### Density, band gap and lattice parameter a of crystals of space group P-4m2 that contain selenium

For 9 crystals of space group P-4m2 that contain selenium we calculated the density, band gap and lattice parameter a with PBEsol in the unnamed plane-wave code, and the table collects those values. Unlike the other values, the mean atomic mass doesn't come from a calculation. The formula fixes it.

```
crystal      density (g/cm³)  band gap (eV)  mean atomic mass (u)  a (Å)
HfTiSe4                  6.9          0.000                 90.37  4.482
Al3AuAs2Se2              5.2          0.445                 73.21  4.009
ZrHfSe4                  7.0          0.172                 97.60  4.573
Ga3AuAs2Se2              6.3          0.000                 89.24  4.011
Zn3CdSe4                 5.5          0.943                 78.05  4.049
MgZnSe2                  4.3          1.757                 61.91  4.076
Mg2SeS                   2.7          2.706                 39.91  4.099
ZrTiSe4                  5.7          0.000                 75.83  4.498
InCuSe2                  5.8          0.000                 84.08  4.101
```

If you sort by density, the band gap mostly goes down, so a higher density tends to come with a smaller band gap. Against the trend, ZrHfSe4 has a higher density than ZrTiSe4, 7.0 g/cm³ against 5.7 g/cm³, and a band gap that is larger, 0.172 eV against 0.000 eV.